Listed below are 17 crystals that contain gallium, each with its density and density of states near the Fermi level, all calculated with PBE as implemented in GPAW.

| crystal | density (g/cm³) | DOS within 0.2 eV of the Fermi level (states/eV per atom) |
|---|---|---|
| Zn4GaHgOs2 (R-3m) | 12.5 | 0.42 |
| Mg3Ga2Pt3 (Pmm2) | 10.1 | 0.41 |
| Nb6GaPb (Pm-3) | 9.5 | 1.51 |
| BaGa4Au3 (P4/mmm) | 9.3 | 0.43 |
| MnGaNi2 (I4/mmm) | 8.2 | 0.46 |
| LiHfGa (P-6m2) | 8.2 | 0.56 |
| Ga2Pd (I4/mcm) | 8.1 | 0.40 |
| Nb3Cr3Ga2 (Pmm2) | 8.0 | 0.89 |
| AlGaCo2 (P4/mmm) | 7.5 | 0.53 |
| GaAuSe2 (I-42m) | 7.2 | 0.81 |
| GaFe2B2 (Cmmm) | 7.2 | 0.35 |
| ZrGa8 (I4/mmm) | 6.5 | 0.57 |
| GaInAs2 (R-3m) | 6.4 | 0.58 |
| YGa5 (P6/mmm) | 6.0 | 0.52 |
| GaSe (rock salt) | 5.9 | 0.43 |
| Ga2PN (R3m) | 4.6 | 0.08 |
| GaCuS2 (R3m) | 4.2 | 0.15 |

In these data, knowledge of the density gives little indication of the density of states near the Fermi level. Within this set, the highest density belongs to Zn4GaHgOs2 (12.5 g/cm³), while the lowest density is found for GaCuS2 (4.2 g/cm³).